## Table of minimum direct gap and effective hole mass for crystals that contain sulfur

Calculations with SCAN in GPAW gave minimum direct gap and effective hole mass for 9 crystals that contain sulfur. The table collects the results. Relaxation of the structures was done separately, with r2SCAN+D3(BJ). The mean atomic mass is taken from the formula, not from the calculations.

| crystal | structure | mean atomic mass (u) | minimum direct gap (eV) | hole mass (mₑ) |
|---|---|---|---|---|
| MoS2 | P6_3/mmc | 53.36 | 1.72 | 0.73 |
| WMoTe2S2 | Cm | 99.85 | 1.23 | 1.45 |
| Ga2TeS | R3m | 74.78 | 0.94 | 0.42 |
| Al2SeS | Cm | 41.25 | 2.70 | 0.51 |
| Hf3Se5S | R3 | 106.93 | 1.54 | 0.34 |
| Ga4Se3S | Cm | 68.48 | 1.52 | 0.35 |
| W4Se3S5 | Pm | 94.38 | 1.46 | 0.75 |
| GaInS2 | R3m | 62.17 | 1.37 | 0.38 |
| In2SeS | Cm | 85.17 | 1.70 | 0.37 |

- Sorting the table by the effective hole mass does not bring the minimum direct gaps into any clear order.
- In the table, 3 crystals contain gallium. Their mean effective hole mass is 0.38 mₑ, against 0.69 mₑ for the rest.
- At 1.45 mₑ, WMoTe2S2 has the largest effective hole mass in the table. At the other end stands Hf3Se5S, with 0.34 mₑ.